### Computed maximum shift of a host atom and density of states near the Fermi level of selected oxygen interstitials

For 8 oxygen interstitials, the table reports the maximum shift of a host atom and density of states near the Fermi level, computed at the PBEsol level in Quantum ESPRESSO.

\begin{tabular}{lrrrr}
\hline
crystal & crystal structure & defect & max. shift of a host atom (Å) & DOS within 0.4 eV of the Fermi level (states/eV per atom) \\
\hline
ZrN & rock salt & O interstitial, cell of 33 atoms & 0.277 & 0.320 \\
Mo3Si & Pm-3n & O interstitial, cell of 33 atoms & 0.444 & 0.471 \\
Au & fcc & O interstitial, cell of 28 atoms & 0.197 & 0.265 \\
InBAs2 & P3m1 & O interstitial, cell of 37 atoms & 0.219 & 0.177 \\
Zr3CN & R32 & O interstitial, cell of 31 atoms & 2.420 & 0.495 \\
V2C & CdI2 type & O interstitial, cell of 28 atoms & 2.151 & 0.539 \\
WMo7N8 & Cm & O interstitial, cell of 33 atoms & 0.680 & 0.343 \\
HfMoN2 & P-6m2 & O interstitial, cell of 37 atoms & 0.168 & 0.452 \\
\hline
\end{tabular}

A higher density of states near the Fermi level goes, for most of the crystals, with a larger maximum shift of a host atom. The tendency does not hold for the O interstitial in HfMoN2 and the O interstitial in ZrN. Although the density of states near the Fermi level of the O interstitial in HfMoN2 is higher (0.452 states/eV per atom compared with 0.320 states/eV per atom), its maximum shift of a host atom, 0.168 Å, is smaller than that of the O interstitial in ZrN, 0.277 Å. Within the table, the density of states near the Fermi level is highest for the O interstitial in V2C, at 0.539 states/eV per atom, and lowest for the O interstitial in InBAs2, at 0.177 states/eV per atom.